Minimum direct gaps of crystals that contain scandium: calculated values

For 14 crystals that contain scandium, the minimum direct gaps were calculated with WC, using GPAW, and are listed below. The crystal structures were relaxed beforehand with PBE. The column of mean atomic mass is derived from the formula alone.

| crystal | minimum direct gap (eV) | mean atomic mass (u) |
|---|---|---|
| ScCuTe2 (P3m1) | 0.720 | 91 |
| Sc2GeTe3S (Imm2) | 0.402 | 82 |
| ScSn2BiO6 (Imm2) | 0.869 | 59 |
| BaSc2Si2 (P4mm) | 0.694 | 57 |
| KScHf2O6 (Pmm2) | 3.854 | 54 |
| ScIn3O6 (Cm) | 1.629 | 49 |
| YScInN3 (P3m1) | 1.976 | 48 |
| ScInN2 (R-3m) | 2.286 | 47 |
| Sc2GaInO6 (P-3m1) | 1.938 | 37 |
| ScNbO4 (P-4m2) | 2.097 | 34 |
| Sc3AlGa2N6 (P3m1) | 2.560 | 32 |
| ScFeO3 (R-3) | 1.109 | 30 |
| ScAlN2 (P3m1) | 2.831 | 25 |
| ScAlO3 (C2/m) | 4.001 | 24 |

As a tendency, the crystals with the larger minimum direct gaps have the lower mean atomic masses. Compared with ScFeO3, KScHf2O6 has a larger minimum direct gap (3.854 eV against 1.109 eV) but a mean atomic mass that is higher (54 u against 30 u). This pair runs against the tendency. The 3 crystals that contain aluminium have a mean minimum direct gap of 3.131 eV, the others a mean of 1.598 eV.

Calculations of this kind do not show whether all of these crystals can be made. Some exist only on paper.